Below are transverse speed of sound, elastic constant C11, elastic constant C44 and formation energy of 8 crystals of three elements. All values come from MACE-MPA-0 calculations run in MACE.

```
crystal   structure  transverse speed of sound (km/s)  C11 (GPa)  C44 (GPa)  formation energy (eV/atom)
Zr3CN2       I4/mmm                             4.886        466     145.64                       -1.52
Co3Rh2Ru       P3m1                             3.336        441      91.58                        0.08
TaNbC          P3m1                             3.036        439      80.13                       -0.58
Hf2CO          R-3m                             2.899        381      92.99                       -1.88
NbAlFe2     Heusler                             4.160        374     144.43                       -0.37
TiCo2Ir      P4/mmm                             2.929        343     143.02                       -0.42
LaY3P4       I4/mmm                             3.520        188      45.22                       -1.60
AlTlNi2      P4/mmm                             2.018        187      69.23                       -0.01
```

Across these entries the transverse speed of sound and the formation energy vary without a clear pattern between them. The 3 crystals that contain carbon have a mean formation energy of -1.33 eV/atom. The others average -0.46 eV/atom.